### Point defects in crystals that contain nitrogen: density of states near the Fermi level and defect formation energy

Calculated values of density of states near the Fermi level and defect formation energy for 8 point defects in crystals that contain nitrogen follow. Method: PBEsol. Program: Quantum ESPRESSO 7.5.

| crystal | crystal structure | defect | DOS within 0.4 eV of the Fermi level (states/eV per atom) | defect formation energy (eV) |
|---|---|---|---|---|
| Zr2Hf2C3N | R-3m | Hf-on-Zr antisite, cell of 32 atoms | 0.2 | -0.123 |
| AlGa3As2N2 | Cmm2 | Al vacancy, cell of 31 atoms | 0.2 | 2.403 |
| Sc2InBiN4 | P4/mmm | N vacancy (next to 2 In and 4 Sc), cell of 31 atoms | 0.2 | 2.494 |
| HfN | I4/mmm | H interstitial, −1% biaxial strain in the (001) plane, cell of 33 atoms | 0.3 | 1.532 |
| Ti2CN | Amm2 | N vacancy (site 2 of 3), cell of 23 atoms | 0.3 | 3.007 |
| Nb4CN3 | Fmm2 | Nb vacancy (next to 2 C and 4 N), cell of 23 atoms | 0.3 | 4.438 |
| TiN | I4/mmm | N interstitial, −1% biaxial strain in the (001) plane, cell of 33 atoms | 0.4 | 4.899 |
| HfMoN2 | P-6m2 | Hf vacancy, cell of 31 atoms | 0.5 | 3.457 |

In most cases, the defect formation energy is higher where the density of states near the Fermi level is higher. One case against the trend: for the H interstitial in HfN the density of states near the Fermi level is 0.3 states/eV per atom and the defect formation energy is 1.532 eV, for the N vacancy in Sc2InBiN4 the density of states near the Fermi level is 0.2 states/eV per atom and the defect formation energy is 2.494 eV. The higher density of states near the Fermi level here comes with the lower defect formation energy.

Defect energies are for neutral defects and for atoms exchanged with the pure elements.